## Elastic constant C11 and mean nearest-neighbour distance of crystals of space group R-3

For 9 crystals of space group R-3, the elastic constant C11 and mean nearest-neighbour distance were calculated with PET-OMAD-S using UPET 0.3.1 and are given below.

| crystal | C11 (GPa) | mean nearest-neighbour distance (Å) |
|---|---|---|
| In6MoO12 | 230.09 | 2.0208 |
| TiNbAl10 | 155.41 | 2.7453 |
| ZrCdO3 | 257.91 | 2.0806 |
| CrW3O12 | 117.63 | 1.8588 |
| MgGeO3 | 347.62 | 1.9023 |
| MgGeS3 | 131.77 | 2.4081 |
| MgGeSe3 | 103.31 | 2.5643 |
| CrIn6O12 | 2.76 | 1.9813 |
| MgNiO3 | 313.49 | 1.8889 |

No clear relation between the elastic constant C11 and the mean nearest-neighbour distance is apparent in this table. Among the crystals listed, TiNbAl10 has the largest mean nearest-neighbour distance, at 2.7453 Å, and CrW3O12 the smallest, at 1.8588 Å.